The minimum direct gap and surface energy of films with (100) faces

The table below lists the minimum direct gap and surface energy of 9 films with (100) faces, all calculated with PBEsol in GPAW 26.7.0.

```
crystal,crystal structure,film,minimum direct gap (eV),surface energy (J/m²)
Ba2ZrS4(100),I4/mmm,9.9 Å,1.4,0.46
Pb2TeSe(100),C2/m,14.5 Å,0.5,0.38
CdSO4(100),Pmn2_1,6.5 Å,3.4,0.38
GeO2(100),P4_32_12,5.0 Å,3.5,0.46
SnO2(100),I4/m,5.3 Å,0.6,0.96
MgCd2S3(100),Pmn2_1,4.1 Å,2.5,0.43
AlCuO2(100),Pna2_1,13.0 Å,1.0,1.11
K2MgCl4(100),I4/mmm,7.4 Å,4.6,0.21
Te8S(100),C2,14.7 Å,0.5,0.21
```

Among the 4 crystals that contain oxygen, the mean surface energy is 0.73 J/m². The remaining crystals have a mean of 0.34 J/m². The minimum direct gap and the surface energy do not appear to be related in any clear way for these crystals.